# Calculated density of states near the Fermi level and work function for a set of films that contain carbon

CP2K calculations with rev-vdW-DF2 give the density of states near the Fermi level and work function of the 9 films that contain carbon listed here. Geometries come from an earlier relaxation with PBEsol.

| crystal | crystal structure | film | DOS within 0.2 eV of the Fermi level (states/eV per atom) | work function (eV) |
|---|---|---|---|---|
| YNi2B2C(100) | I4/mmm | 5.3 Å | 0.517 | 4.33 |
| ZrHfCN(11-20) | R3m | 9.7 Å | 0.380 | 3.51 |
| Ta3CN2(010) | Amm2 | 13.7 Å | 0.361 | 4.70 |
| Ta2NbC3(10-10) | P-3m1 | 5.4 Å | 0.369 | 4.63 |
| HfTaCN(11-20) | R3m | 7.9 Å | 0.427 | 3.93 |
| Ti2BC(100) | P2_1/m | 8.7 Å | 0.356 | 3.46 |
| HfTa2C3(001) | Cmcm | 9.0 Å | 0.217 | 3.70 |
| WSiC2(11-20) | R3m | 4.6 Å | 0.431 | 4.70 |
| Si4GeC(010) | Imm2 | 7.2 Å | 0.221 | 4.95 |

No clear trend links the work function to the density of states near the Fermi level for these crystals. Among these crystals, Si4GeC(010) shows the largest work function and Ti2BC(100) the smallest, with 4.95 eV and 3.46 eV.